For 18 crystals that contain silicon, the mean nearest-neighbour distance, Young's modulus, maximum zone-centre phonon frequency without LO shift and minimum optical phonon frequency were calculated with PET-OMAD-S, using UPET 0.3.1, and are given below.

```
crystal             mean nearest-neighbour distance (Å)  Young's modulus (GPa)  max. phonon at Γ, no LO shift (cm⁻¹)  min. optical phonon at Γ (cm⁻¹)
W2Si3Ge (Amm2)                                    2.606                  384.4                                 402.6                              145
VW3Si7Ge (I4mm)                                   2.561                  376.7                                 415.7                              138
TaW3Si8 (C2/m)                                    2.617                  375.3                                 407.8                              137
Ti2SiC (Imm2)                                     2.124                  298.9                                 649.7                              267
TaSi3C4 (Cm)                                      1.785                  292.2                                1094.4                              149
TiNbSi3Ge (C2)                                    2.559                  261.9                                 389.6                              151
Ti2Ru3MoSi3 (Amm2)                                2.468                  239.5                                 460.9                               98
ZrNiRuSi2 (I-4m2)                                 2.433                  222.6                                 508.3                              141
Nb2SiAs (P6_3/mmc)                                2.536                  186.6                                 420.3                              108
TaPt2Si (Pmc2_1)                                  2.520                  185.2                                 344.4                               72
ZrTiMo2Si8 (Pm)                                   2.505                  178.6                                 432.2                              108
Si9GeC2 (Pm)                                      2.087                  166.2                                 736.5                               91
Si9Sn (R3m)                                       2.369                  104.1                                 490.1                               44
Si5Sn (Imm2)                                      2.384                  101.3                                 487.7                               82
Si4Ge5Sn (Imm2)                                   2.416                   96.9                                 392.4                               50
Si2Sn (P3m1)                                      2.469                   84.4                                 447.3                               45
BaSi2 (P4_332)                                    2.739                   82.0                                 359.5                               58
CdCu2SiSe4 (I-4)                                  2.376                   64.6                                 372.9                               51
```

- Of the crystals in the table, W2Si3Ge had the highest Young's modulus, at 384.4 GPa, and CdCu2SiSe4 the lowest, at 64.6 GPa.
- Crystals with a higher minimum optical phonon frequency mostly had a higher Young's modulus as well.
- The tendency did not hold for TiNbSi3Ge and VW3Si7Ge. TiNbSi3Ge had a minimum optical phonon frequency of 151 cm⁻¹ and a Young's modulus of 261.9 GPa, while VW3Si7Ge had 138 cm⁻¹ and 376.7 GPa, so the higher minimum optical phonon frequency came with the lower Young's modulus.
- Averaged over the 3 crystals that contain tungsten, the Young's modulus was 378.8 GPa. For the rest it was 171.0 GPa.